Calculations with LDA in SIESTA provided the mean nearest-neighbour distance, density and formation energy for the 10 crystals of space group Imm2 in the following table. With LDA, volumes usually come out a little too small, and densities correspondingly a little too high.

```
crystal     mean nearest-neighbour distance (Å)  density (g/cm³)  formation energy (eV/atom)
Hf3Si3N8                                   1.86             7.98                       −1.65
NbFeIr2O8                                  1.89             9.06                       −1.85
Al3Ga2AsN4                                 1.97             4.67                       −1.06
Ga2BP3                                     2.10             4.03                       −0.31
ZrHf2Ti2N5                                 2.17             9.67                       −2.39
Al4GaP5                                    2.35             2.74                       −0.57
GaIn2As2P                                  2.47             5.31                       −0.25
Mg3Se2S                                    2.48             2.95                       −1.35
In3AsP2                                    2.55             5.15                       −0.20
Al4GaSb5                                   2.64             4.57                       −0.16
```

On the whole, the mean nearest-neighbour distance follows the formation energy, with a higher formation energy usually accompanied by a larger mean nearest-neighbour distance. For Ga2BP3 and Mg3Se2S, the tendency is reversed. Although Ga2BP3 has the higher formation energy (−0.31 eV/atom against −1.35 eV/atom), its mean nearest-neighbour distance of 2.10 Å is smaller than that of Mg3Se2S, 2.48 Å. Hf3Si3N8 and ZrHf2Ti2N5 also depart from the tendency. The formation energy of Hf3Si3N8 is higher (−1.65 eV/atom versus −2.39 eV/atom), but its mean nearest-neighbour distance of 1.86 Å is smaller than the 2.17 Å of ZrHf2Ti2N5.